### Sheets that contain selenium: band gap, electron affinity, ionisation energy and mean nearest-neighbour distance

Calculations with LDA in VASP gave band gap, electron affinity, ionisation energy and mean nearest-neighbour distance for 9 sheets that contain selenium, as tabulated below.

```
crystal                      form  band gap (eV)  electron affinity (eV)  ionisation energy (eV)  mean nearest-neighbour distance (Å)
Zr4Se3S5             single layer          0.544                   5.508                   6.052                                2.560
Bi3SbSe6             single layer          0.632                   5.280                   5.912                                2.831
PtSe2                single layer          1.347                   4.561                   5.908                                2.488
BiSb3Se6             single layer          0.486                   5.166                   5.652                                2.793
Zr2HfSe6             single layer          0.271                   5.361                   5.632                                2.641
Zr2PtSe6             single layer          0.538                   4.898                   5.436                                2.562
Sb2TeSe2     parallel, Se over Se          0.553                   4.874                   5.427                                2.848
MoSe2     turned 180°, Se over Mo          1.084                   4.227                   5.311                                2.506
WSe2       turned 180°, Se over W          1.264                   3.957                   5.221                                2.513
```

Band gap generally runs against electron affinity: crystals whose electron affinity is larger mostly have a smaller band gap. Zr4Se3S5 and BiSb3Se6 do not fit this pattern. Electron affinity is larger for Zr4Se3S5 (5.508 eV against 5.166 eV), while its band gap is larger (0.544 eV against 0.486 eV). Bi3SbSe6 and Zr2PtSe6 also break the tendency. Bi3SbSe6 has the larger electron affinity of the two, 5.280 eV against 4.898 eV, but its band gap of 0.632 eV is larger than the 0.538 eV of Zr2PtSe6. Averaged over the 3 crystals that contain zirconium, band gap is 0.451 eV. Over the other crystals it is 0.894 eV. The largest band gap in the table belongs to PtSe2 at 1.347 eV, the smallest to Zr2HfSe6 at 0.271 eV.